### Films that contain tantalum: calculated work function, density of states near the Fermi level and surface energy

Here I report calculated work function, density of states near the Fermi level and surface energy for 14 films that contain tantalum. All values come from r2SCAN calculations carried out in the unnamed code.

| crystal | crystal structure | film | work function (eV) | DOS within 0.2 eV of the Fermi level (states/eV per atom) | surface energy (J/m²) |
|---|---|---|---|---|---|
| TaNbN(100) | P4/nmm | 7.9 Å | 3.59 | 0.64 | 2.59 |
| Ta2AsP(11-20) | P-6m2 | 5.0 Å | 4.49 | 0.49 | 2.11 |
| Ta2NbC3(001) | Immm | 14.1 Å | 4.03 | 0.37 | 3.55 |
| TiTaCN(11-20) | R3m | 9.2 Å | 3.54 | 0.32 | 3.10 |
| Ta8Au(001) | I4/mmm | 6.8 Å | 4.06 | 1.03 | 2.94 |
| TaNbAl6(010) | C2/m | 7.7 Å | 4.38 | 0.52 | 2.19 |
| Ta2NbW5(100) | I4/mmm | 6.8 Å | 4.80 | 0.86 | 3.31 |
| TaNbRu2(110) | P4/mmm | 4.3 Å | 4.41 | 0.91 | 2.49 |
| TiTaC(11-20) | P3m1 | 6.1 Å | 3.34 | 0.73 | 3.24 |
| Ta2N(11-20) | P-31m | 5.3 Å | 3.92 | 0.87 | 3.34 |
| Sc2Ta2GaAs(110) | F222 | 9.1 Å | 3.70 | 0.54 | 1.84 |
| Ta2BP(11-20) | R-3m | 10.0 Å | 4.43 | 0.31 | 2.56 |
| TaNb4Mo5(110) | P4/mmm | 4.5 Å | 4.44 | 1.32 | 2.80 |
| Zr2TaGe2(100) | P4/mbm | 3.5 Å | 3.95 | 1.25 | 2.44 |

In terms of density of states near the Fermi level, TaNb4Mo5(110) (1.32 states/eV per atom) and Ta2BP(11-20) (0.31 states/eV per atom) mark the two ends of the set. Sorting the crystals by density of states near the Fermi level reveals no clear pattern in the work function. The mean density of states near the Fermi level is 0.47 states/eV per atom for the 3 crystals that contain carbon and 0.79 states/eV per atom for those that do not.